Results for crystals of four elements: minimum direct gaps

We calculated the minimum direct gaps of 12 crystals of four elements with PBEsol, running GPAW 26.7.0, and the values are set out in the table below. Before these calculations, the structures had been relaxed with a different method, r2SCAN. The mean atomic mass was derived from the formula of each crystal rather than from the calculations.

```
crystal     structure  minimum direct gap (eV)  mean atomic mass (u)
Lu2BeP2S        P-6m2                     1.33                    75
AlIn2SbP2        Imm2                     0.25                    73
HfSnS3O            Cm                     0.29                    68
ZnInNO         Pmc2_1                     0.16                    53
NaZr2BiO6        P4mm                     2.84                    51
Al2InAsP2       I-4m2                     1.70                    51
ZnGaNO         Pmc2_1                     1.18                    41
HfSi2SnO8          P2                     3.60                    40
CaHfAl2O6         R32                     3.92                    37
NaMoO3F        P2_1/m                     3.10                    31
ScZn2Al3O8         Cm                     2.79                    27
NaHSO4         P2_1/c                     5.86                    17
```

The values of the minimum direct gap spanned the range between ZnInNO, with 0.16 eV, and NaHSO4, with 5.86 eV. As a tendency, the mean atomic mass decreased across the table as the minimum direct gap increased.

One exception was Lu2BeP2S: its minimum direct gap was larger than that of ZnInNO (1.33 eV against 0.16 eV), yet its mean atomic mass, 75 u, was higher than the 53 u of ZnInNO. HfSi2SnO8 and ScZn2Al3O8 also ran against the tendency. HfSi2SnO8 had the larger minimum direct gap, 3.60 eV against 2.79 eV, but its mean atomic mass was higher, 40 u compared with 27 u. The mean minimum direct gap was 3.93 eV for the 3 crystals that contain sodium and 1.69 eV for the others.